# Calculated volume per atom, band gap and effective electron mass for crystals that contain lead

We calculated volume per atom, band gap and effective electron mass for 6 crystals that contain lead with PBEsol, using VASP. The table gives the results.

| crystal | structure | volume per atom (Å³) | band gap (eV) | electron mass (mₑ) |
|---|---|---|---|---|
| PbTe | P6_3/mmc | 41.493 | 1.03 | 0.15 |
| ZrSn2Pb3O9 | Cmmm | 13.797 | 2.57 | 0.31 |
| SnPb5O8 | P4_22_12 | 18.004 | 1.37 | 0.36 |
| In4PbI6 | Pbam | 36.565 | 1.46 | 0.47 |
| ZnPb3SeS3 | Pm | 29.417 | 0.72 | 0.78 |
| WPbO4 | Pnna | 14.026 | 2.13 | 3.08 |

In most cases, the band gap decreases as the volume per atom increases. The trend does not hold for PbTe and ZnPb3SeS3. With 41.493 Å³ against 29.417 Å³, the volume per atom of PbTe is larger, while its band gap, 1.03 eV against 0.72 eV, is larger.